Here are 7 films with (11-20) faces. For each one we give the density of states near the Fermi level and maximum atomic spin moment, calculated with PBE in SIESTA. The crystal structures were relaxed beforehand with a different method, PBEsol.

| crystal | crystal structure | film | DOS within 0.2 eV of the Fermi level (states/eV per atom) | max. spin moment of an atom (μB) |
|---|---|---|---|---|
| MnSb(11-20) | NiAs type | 8.0 Å | 0.59 | 3.60 |
| FeNi(11-20) | WC type | 4.9 Å | 0.93 | 3.03 |
| CaMn2P2(11-20) | P-3m1 | 5.6 Å | 0.61 | 2.78 |
| CoPd(11-20) | WC type | 5.3 Å | 1.34 | 2.06 |
| CoNiCu(11-20) | P3m1 | 3.7 Å | 1.26 | 1.96 |
| CoAg(11-20) | R-3m | 8.0 Å | 1.10 | 1.87 |
| NiPd(11-20) | R-3m | 8.0 Å | 1.60 | 0.94 |

The density of states near the Fermi level and the maximum atomic spin moment mostly move in opposite directions here. Where the density of states near the Fermi level is higher, the maximum atomic spin moment is usually smaller. CoPd(11-20) and CoAg(11-20) break the pattern. CoPd(11-20) has the higher density of states near the Fermi level, at 1.34 states/eV per atom against 1.10 states/eV per atom. Its maximum atomic spin moment, 2.06 μB, is larger than the 1.87 μB of CoAg(11-20). Of all crystals here, MnSb(11-20) has the largest maximum atomic spin moment: 3.60 μB. NiPd(11-20) has the smallest maximum atomic spin moment: 0.94 μB.